# Density of states near the Fermi level and work function of films that contain niobium

For 6 films that contain niobium the table gives density of states near the Fermi level and work function, each value calculated at the optB88-vdW level with VASP. The starting point is a set of structures relaxed with PBEsol, a different method from the one behind these results.

| crystal | crystal structure | film | DOS within 0.2 eV of the Fermi level (states/eV per atom) | work function (eV) |
|---|---|---|---|---|
| NbO(110) | – | 8 Å, Nb at the surface | 0.71 | 3.74 |
| NbAl3(100) | I4/mmm | 3.8 Å | 1.01 | 4.32 |
| Ta2NbC3(100) | C2/m | 20.0 Å | 0.28 | 3.92 |
| NbN(11-20) | WC type | 8.8 Å | 0.57 | 4.38 |
| Nb2AsP(010) | Imm2 | 6.8 Å | 0.65 | 4.84 |
| Ta3Nb2C5(001) | – | 11 Å, Nb at the surface | 0.34 | 3.91 |

If you try to line up the densities of states near the Fermi level against the work functions, no clear pattern comes out for these crystals. Of all the crystals here, the density of states near the Fermi level is highest for NbAl3(100) (1.01 states/eV per atom) and lowest for Ta2NbC3(100) (0.28 states/eV per atom).